Table of Debye temperature, Young's modulus and maximum zone-centre phonon frequency without LO shift: crystals of space group Pmmm

Using UPET and PET-OMat-S, the Debye temperature, Young's modulus and maximum zone-centre phonon frequency without LO shift were calculated for 11 crystals of space group Pmmm. The results are tabulated below.

```
crystal   elastic Debye temperature (K)  Young's modulus (GPa)  max. phonon at Γ, no LO shift (cm⁻¹)
Hf2TiVO8                          565.8                  267.5                                   782
TaIrO4                            410.3                  217.3                                   727
Nb3WO8                            522.8                  231.2                                   682
Al3Co4Ge                          458.8                  178.2                                   369
TiZnNi2                           339.8                  115.0                                   290
TaCoAgRu                          387.2                  265.7                                   243
Ti2ZnSn                           357.3                  133.2                                   243
NbCoNiIr                          442.6                  319.8                                   240
MnFePdPt                          320.7                  170.3                                   231
Ti2HgSn                           248.9                   95.9                                   223
MnPd2Ru                           342.8                  175.4                                   206
```

Taken as a whole, the entries with a higher maximum zone-centre phonon frequency without LO shift also show a higher Debye temperature in most cases. The trend does not hold for TiZnNi2 and NbCoNiIr. Although the maximum zone-centre phonon frequency without LO shift of TiZnNi2 is higher (290 cm⁻¹ compared with 240 cm⁻¹), its Debye temperature of 339.8 K is lower than the 442.6 K of NbCoNiIr. Splitting the table by whether the crystals contain oxygen gives mean maximum zone-centre phonon frequencies without LO shift of 730 cm⁻¹ for those 3 and 256 cm⁻¹ for the rest.